### Calculated band gap on the k-point mesh, volume per atom, formation energy and maximum atomic spin moment of crystals that contain strontium

Given: the band gap on the k-point mesh, volume per atom, formation energy and maximum atomic spin moment of 9 crystals that contain strontium, as calculated with PBE+U in VASP. A gap below 0.1 eV counts as zero.

| crystal | structure | gap on the k-point mesh (eV) | volume per atom (Å³) | formation energy (eV/atom) | max. spin moment of an atom (μB) |
|---|---|---|---|---|---|
| SrNi4O7 | C2/c | 1.41 | 14.29 | −1.216 | 2.0 |
| Sr2Fe7F18 | P-1 | 3.26 | 13.78 | −2.922 | 3.8 |
| Sr5Mn2CrO10 | I4/mmm | 0.00 | 13.90 | −2.583 | 3.6 |
| Ba4SrV5O15 | P1 | 0.80 | 13.38 | −2.886 | 1.8 |
| Sr2CaMn3O6 | Fmmm | 0.77 | 15.37 | −2.313 | 4.4 |
| Sr2EuAlBi3 | Cmce | 0.27 | 36.79 | −0.712 | 6.8 |
| Sr6Mn3SnO14 | Amm2 | 0.00 | 13.20 | −2.623 | 3.3 |
| Sr5Cr2BiO10 | I4/mmm | 0.00 | 14.52 | −2.673 | 2.5 |
| Sr2CdNi3O6 | Fmmm | 1.54 | 13.99 | −1.674 | 1.7 |

Where the volume per atom is larger, the formation energy tends to be higher as well. An exception: Sr2Fe7F18 has a larger volume per atom than Sr6Mn3SnO14 (13.78 Å³ against 13.20 Å³), and still its formation energy of −2.922 eV/atom is lower than that of Sr6Mn3SnO14, −2.623 eV/atom.